# Values of surface energy and work function for films that contain carbon

Listed below are 15 films that contain carbon with their surface energy and work function. All values were computed with PBEsol using SIESTA.

\begin{tabular}{lrrrr}
\hline
crystal & crystal structure & film & surface energy (J/m²) & work function (eV) \\
\hline
GePb2C(11-20) & R3m & 6.2 Å & -0.1 & 3.36 \\
Ge3C(100) & P-4m2 & 12.7 Å & 0.8 & 4.39 \\
Si2GeC(11-20) & P3m1 & 5.2 Å & 1.1 & 4.83 \\
KAgMo2C2(11-20) & P-6m2 & 6.2 Å & 1.2 & 2.98 \\
Si9C(11-20) & R3m & 7.4 Å & 1.2 & 4.86 \\
VGaC2(11-20) & P3m1 & 8.4 Å & 1.6 & 3.98 \\
Zr2CN(110) & P4/mmm & 6.9 Å & 1.8 & 2.74 \\
Ti4AlCdC2(11-20) & P-6m2 & 7.6 Å & 2.6 & 3.02 \\
Nb2CN(10-10) & P-3m1 & 10.4 Å & 2.7 & 3.18 \\
TaMoCN(11-20) & P3m1 & 5.8 Å & 2.9 & 3.65 \\
NbC(10-10) & NiAs type & 10.7 Å & 3.0 & 3.25 \\
SiC(10-10) & NiAs type & 9.9 Å & 3.5 & 5.91 \\
Ta3CN2(010) & Amm2 & 18.3 Å & 3.6 & 4.28 \\
TiW2CN2(11-20) & P-6m2 & 8.6 Å & 3.7 & 4.17 \\
V2C(11-20) & CdI2 type & 4.3 Å & 3.8 & 3.58 \\
\hline
\end{tabular}

Of the crystals listed, SiC(10-10) has the largest work function (5.91 eV) and Zr2CN(110) the smallest (2.74 eV). Sorting by surface energy does not bring the values of work function into any recognizable order. For the 3 members that contain silicon, the mean work function is 5.20 eV. For all other members it is 3.55 eV.